**Calculated formation energy, shear modulus and bulk modulus of crystals that contain platinum**

Using MACE with MACE-MPA-0, we obtained the formation energy, shear modulus and bulk modulus of 12 crystals that contain platinum, listed below.

```
crystal             formation energy (eV/atom)  shear modulus (GPa)  bulk modulus (GPa)
ThAl2Pt (Cmcm)                         -0.8296                40.20              110.42
TaPt4MoSi6 (Pm)                        -0.6151                88.09              192.53
PtIrSiGe (Pmc2_1)                      -0.5409                72.41              195.18
CoPt3SiGe3 (Pm)                        -0.4769                58.08              159.73
Zn3AlInPt3 (Amm2)                      -0.4503                27.14              125.77
Hf3Ti3Al2Pt (Amm2)                     -0.4006                50.46              131.69
GaInPt4 (P-6m2)                        -0.3949                22.53              188.38
NiPt6Si (P4/mmm)                       -0.1913                62.46              241.65
Pt2B (P4/mmm)                          -0.0601                63.02              264.92
CuAu2Pt3 (C2/m)                        -0.0420                46.88              194.66
Cu6AgPt (P-6m2)                        -0.0340                41.88              136.97
Co4PdPt2Rh (P2/m)                       0.0170               102.84              213.92
```

In this set, the bulk modulus spans 110.42 GPa (ThAl2Pt) to 264.92 GPa (Pt2B). As a general tendency, the bulk modulus is higher in crystals whose shear modulus is higher. An exception appears for TaPt4MoSi6 and NiPt6Si, where TaPt4MoSi6 has the higher shear modulus (88.09 GPa against 62.46 GPa) but a lower bulk modulus (192.53 GPa against 241.65 GPa).

Some of the crystals considered here exist only on paper, and calculations like these cannot show whether all of them can be made.